Crystals of two elements: volume per atom, Poisson's ratio and longitudinal speed of sound

For 9 crystals of two elements I calculated the volume per atom, Poisson's ratio and longitudinal speed of sound with r2SCAN, using the unnamed code, and collected the results below.

```
crystal              volume per atom (Å³)  Poisson's ratio  longitudinal speed of sound (km/s)
YMg (P-6m2)                        28.691           0.3774                               3.823
VAu3 (P4/mmm)                      16.848           0.3748                               3.524
NbO2 (C2/m)                        13.533           0.3533                               7.159
VNi2 (Immm)                        11.100           0.3224                               6.556
Al3Cu (Cu3Au type)                 14.677           0.3140                               6.370
TaW7 (P-4m2)                       16.358           0.3097                               5.057
Nb3Ir (Pm-3n)                      17.079           0.2962                               5.760
HfZn2 (cubic Laves)                16.086           0.2652                               4.478
Si7Pb (Pm)                         22.114           0.2355                               6.321
```

- YMg has the largest volume per atom in the table at 28.691 Å³, and VNi2 the smallest at 11.100 Å³.
- There is a rough inverse trend. A higher longitudinal speed of sound usually comes with a smaller volume per atom.
- Si7Pb and HfZn2 go against this. Si7Pb has the higher longitudinal speed of sound of the two (6.321 km/s against 4.478 km/s), yet its volume per atom is larger: 22.114 Å³ against 16.086 Å³.
- Al3Cu and Si7Pb have nearly the same longitudinal speed of sound (6.370 km/s and 6.321 km/s) but clearly different values of volume per atom: 14.677 Å³ and 22.114 Å³.